Computed mean nearest-neighbour distance and band gap of selected crystals that contain aluminium

The table lists the mean nearest-neighbour distance and band gap of 15 crystals that contain aluminium, calculated with RPBE in VASP. The column of mean atomic mass comes from the chemical formula alone.

| crystal | structure | mean atomic mass (u) | mean nearest-neighbour distance (Å) | band gap (eV) |
|---|---|---|---|---|
| AlRh | CsCl type | 64.9 | 2.615 | 0.0 |
| AlInAsP | Pmm2 | 61.9 | 2.496 | 0.9 |
| GaAlAs2 | P-4m2 | 61.6 | 2.504 | 0.8 |
| Al3In | I4/mmm | 48.9 | 3.024 | 0.0 |
| AlGaAsN | P-6m2 | 46.4 | 2.239 | 0.0 |
| Ti2Al5Mo | P4/mmm | 40.8 | 2.780 | 0.0 |
| AlGaPN | P-6m2 | 35.4 | 2.160 | 0.0 |
| MgAl | R-3m | 25.6 | 3.033 | 0.0 |
| ScAlN2 | P4/mmm | 25.0 | 2.179 | 0.8 |
| ScAlN2 | P4/nmm | 25.0 | 2.029 | 0.4 |
| Al2O3 | C2/m | 20.4 | 1.813 | 4.4 |
| Al2O3 | R-3c | 20.4 | 1.885 | 5.7 |
| Al2BN3 | I-4m2 | 17.8 | 1.784 | 3.0 |
| LiAl | Fd-3m | 17.0 | 2.774 | 0.0 |
| AlBN2 | P3m1 | 16.5 | 1.658 | 4.3 |

AlBN2 sits at the bottom in mean nearest-neighbour distance with 1.658 Å. MgAl sits at the top with 3.033 Å. In most cases, the band gap is smaller where the mean nearest-neighbour distance is larger. GaAlAs2 has a larger mean nearest-neighbour distance than AlGaPN (2.504 Å against 2.160 Å). Its band gap is nevertheless larger: 0.8 eV against 0.0 eV.